### Density and effective electron mass in crystals that contain lithium

What follows is a table of 7 crystals that contain lithium. For each, the density and effective electron mass come from calculations with PBE+D3(BJ), carried out in VASP.

| crystal | density (g/cm³) | electron mass (mₑ) |
|---|---|---|
| LiAgAu2Cl8 (P-1) | 4.70 | 1.10 |
| LiSbBr2F2 (Pmn2_1) | 4.55 | 0.89 |
| LiBiBr4 (C2/m) | 5.00 | 0.56 |
| LiAgAu2Br8 (P-1) | 5.95 | 0.92 |
| NaLiH2 (P4/mmm) | 1.26 | 0.46 |
| LiIO4 (I4_1/a) | 4.43 | 0.47 |
| LiH2N (P4_2/ncm) | 1.37 | 0.53 |

No crystal here exceeds LiAgAu2Cl8 in effective electron mass, which reaches 1.10 mₑ, and none falls below NaLiH2, at 0.46 mₑ. As a rule of thumb, the density follows the effective electron mass here. A crystal whose effective electron mass is larger mostly has a density that is higher. The tendency does not hold everywhere. Compared with LiBiBr4, LiAgAu2Cl8 has a larger effective electron mass (1.10 mₑ against 0.56 mₑ) but a lower density (4.70 g/cm³ against 5.00 g/cm³).